### Crystals that contain nickel and their density, longitudinal speed of sound and Debye temperature

We report the density, longitudinal speed of sound and Debye temperature of 6 crystals that contain nickel. The values were obtained from r2SCAN calculations in the unnamed plane-wave code.

| crystal | structure | density (g/cm³) | longitudinal speed of sound (km/s) | elastic Debye temperature (K) |
|---|---|---|---|---|
| Ti2NiPtGe2 | P-4m2 | 8.46 | 5.617 | 400.2 |
| NiIr3 | P4/mmm | 19.81 | 5.467 | 436.4 |
| Ni2Mo | Immm | 9.83 | 6.317 | 469.9 |
| Ni2Rh7 | P-31m | 11.70 | 6.051 | 474.8 |
| CoNi2IrSi8 | R-3m | 6.13 | 6.684 | 482.2 |
| Al4Ni3Ru | P4/mmm | 6.58 | 7.026 | 569.6 |

The density mostly decreases as the longitudinal speed of sound increases, so a higher longitudinal speed of sound usually means a lower density. Ni2Mo and Ti2NiPtGe2 run against this tendency. Ni2Mo has the higher longitudinal speed of sound of the two (6.317 km/s against 5.617 km/s), yet its density is higher (9.83 g/cm³ against 8.46 g/cm³).